The minimum optical phonon frequency and maximum zone-centre phonon frequency without LO shift of 11 crystals that contain oxygen were obtained from PBEsol calculations performed with VASP 6.6.1 and are collected in the table.

\begin{tabular}{lrr}
\hline
crystal & min. optical phonon at Γ (cm⁻¹) & max. phonon at Γ, no LO shift (cm⁻¹) \\
\hline
La4Zr3O12 (R-3) & 71 & 735.16 \\
HfSO (P2\_13) & 105 & 605.88 \\
NbRuO4 (Cmmm) & -186 & 687.03 \\
PbZrO3 (P4mm) & -57 & 553.75 \\
Ti2GaCuO6 (R3) & 77 & 687.22 \\
CaHf2SnO6 (P4/mmm) & -166 & 817.13 \\
SiGeO4 (I-4m2) & 257 & 863.13 \\
KLiTa2O6 (Cmmm) & -205 & 915.20 \\
BaTi2PbO6 (Pmm2) & -41 & 761.16 \\
HfSiSn2O8 (Cmmm) & 73 & 800.47 \\
Cu2O (R-3m) & 73 & 679.41 \\
\hline
\end{tabular}

The extremes of the minimum optical phonon frequency are given by SiGeO4 with 257 cm⁻¹ at the upper end and by KLiTa2O6 with -205 cm⁻¹ at the lower end. From the values obtained, no clear connection between the maximum zone-centre phonon frequency without LO shift and the minimum optical phonon frequency is found. Although NbRuO4 and Cu2O have almost equal maximum zone-centre phonon frequencies without LO shift (687.03 cm⁻¹ and 679.41 cm⁻¹), a clear difference in the minimum optical phonon frequency is found, with -186 cm⁻¹ against 73 cm⁻¹. For the tabulated phonon frequencies, a negative sign marks an imaginary value. A structure that shows one or more such values is not stable in its present form.